This table gives calculated Fermi velocity, density, density of states near the Fermi level and lattice parameter c for 6 crystals of the NiAs type that contain lead. All values come from r2SCAN calculations that we run in the unnamed code.

| crystal | mean Fermi velocity (×10⁵ m/s) | density (g/cm³) | DOS within 0.2 eV of the Fermi level (states/eV per atom) | c (Å) |
|---|---|---|---|---|
| IrPb | 6.843 | 15.783 | 0.436 | 5.6570 |
| PdPb | 8.246 | 11.828 | 0.513 | 5.5707 |
| PtPb | 8.318 | 14.980 | 0.463 | 5.5173 |
| GePb | 10.246 | 8.794 | 0.555 | 7.6341 |
| SnPb | 10.437 | 8.492 | 0.504 | 7.3391 |
| AuPb | 12.219 | 13.161 | 0.324 | 5.6591 |

GePb has the highest density of states near the Fermi level in the table (0.555 states/eV per atom), and AuPb has the lowest density of states near the Fermi level (0.324 states/eV per atom). Crystals with a higher density of states near the Fermi level tend to have a lower density. The trend breaks for IrPb and AuPb. Although the density of states near the Fermi level of IrPb is higher (0.436 states/eV per atom, compared with 0.324 states/eV per atom for AuPb), the density of IrPb is higher (15.783 g/cm³, compared with 13.161 g/cm³). PdPb and SnPb have nearly the same density of states near the Fermi level (0.513 states/eV per atom and 0.504 states/eV per atom), but their densities differ clearly (11.828 g/cm³ and 8.492 g/cm³).